Table: change in volume per atom, distance to the site's neighbours and density of states near the Fermi level of point defects in crystals that contain niobium

The table below gives the change in volume per atom, distance to the site's neighbours and density of states near the Fermi level of 14 point defects in crystals that contain niobium, all calculated with r2SCAN in VASP.

| crystal | crystal structure | defect | change in volume (%) | mean distance to neighbours (Å) | DOS within 0.4 eV of the Fermi level (states/eV per atom) |
|---|---|---|---|---|---|
| NbSiC2 | Pm | 20% Ta | -0.1 | 2.151 | 0.292 |
| TaNb3N4 | Pmm2 | 16.7% V | -2.2 | 2.173 | 0.211 |
| TiNbAlC | P-3m1 | 12.5% Hf | 1.2 | 2.208 | 0.328 |
| Zr2TaNbN4 | Pmm2 | Bi-doped, cell of 32 atoms | 3.0 | 2.412 | 0.334 |
| Ba2NbFeO6 | P4/mmm | 4.17% Cl | 4.8 | 2.438 | 0.180 |
| NbWSi4 | C2/m | 8.33% Ga | 1.1 | 2.676 | 0.277 |
| Ti5NbRu6 | I4/mmm | 20% Hf | 2.6 | 2.734 | 0.453 |
| NbMo | Cmm2 | 8.33% W | -0.5 | 2.772 | 0.662 |
| TaNb2CN2 | P3m1 | 25% Bi | 9.4 | 2.788 | 0.465 |
| Ta3Nb3Ga4 | Amm2 | 25% Sn | 4.6 | 2.797 | 0.349 |
| Ta2NbIr | Heusler | 12.5% Pd | 0.2 | 2.815 | 0.520 |
| Ta7Nb | Im-3m | Ti-doped, cell of 32 atoms | -0.2 | 2.868 | 1.277 |
| Nb3Sn | Pm-3n | 12.5% Zn | -1.1 | 2.896 | 1.119 |
| Nb2GaC | P6_3/mmc | Sn-doped, cell of 32 atoms | 1.2 | 3.016 | 0.399 |

Sn-doped Nb2GaC has the largest distance to the site's neighbours in the table, at 3.016 Å, and NbSiC2 with 20% Ta the smallest, at 2.151 Å. If you compare two crystals, the one with the larger distance to the site's neighbours usually has the higher density of states near the Fermi level as well. Take Sn-doped Nb2GaC and NbMo with 8.33% W, which do not fit: the distance to the site's neighbours of Sn-doped Nb2GaC is larger (3.016 Å, against 2.772 Å for NbMo with 8.33% W), whilst its density of states near the Fermi level is lower (0.399 states/eV per atom, against 0.662 states/eV per atom).